### Computed mean nearest-neighbour distances for crystals that contain germanium

I calculated the mean nearest-neighbour distances of 17 crystals that contain germanium with PBEsol, running VASP 6.6.1, and set out the values in the table below. Unlike the other columns, the mean atomic mass requires no calculation of the kind described here, since it is fixed by the formula.

| crystal | mean atomic mass (u) | mean nearest-neighbour distance (Å) |
|---|---|---|
| WGe (Pmma) | 128 | 2.6773 |
| Pt2Ir2SiGe3 (Pm) | 128 | 2.4518 |
| CsGeI2Br (Pmm2) | 108 | 2.9689 |
| GeBiSbSe4 (I-4m2) | 103 | 2.8102 |
| SiGeSn2 (Pmm2) | 85 | 2.5493 |
| GeSn2C (P6_3mc) | 81 | 2.3151 |
| TaV3Si3Ge (Pmm2) | 61 | 2.4754 |
| Mg2Ge3 (C2/m) | 53 | 2.8460 |
| BaSr2Al3Ge3H3 (R3) | 51 | 2.1303 |
| AlCo2SiGe (P3m1) | 49 | 2.3229 |
| LuYGe2O7 (C2) | 47 | 1.8381 |
| La2TiGeO7 (Cmc2_1) | 46 | 1.9732 |
| Ga2In2GeO8 (C2/m) | 44 | 1.8811 |
| LiGe (I4_1/amd) | 40 | 2.6788 |
| ZrTiGe2O6 (R3m) | 38 | 1.9433 |
| GeO2 (I-4m2) | 35 | 1.7768 |
| Si3GeC2 (Cm) | 30 | 1.9456 |

Of the crystals in the table, CsGeI2Br has the largest mean nearest-neighbour distance, 2.9689 Å, and GeO2 the smallest, 1.7768 Å. There is a tendency, though not a strict one, for the mean nearest-neighbour distance to increase with the mean atomic mass. Consider Pt2Ir2SiGe3 and Mg2Ge3. The mean atomic mass is 128 u for Pt2Ir2SiGe3 and 53 u for Mg2Ge3, so Pt2Ir2SiGe3 has the higher mean atomic mass. Its mean nearest-neighbour distance, however, is smaller: 2.4518 Å, as against 2.8460 Å.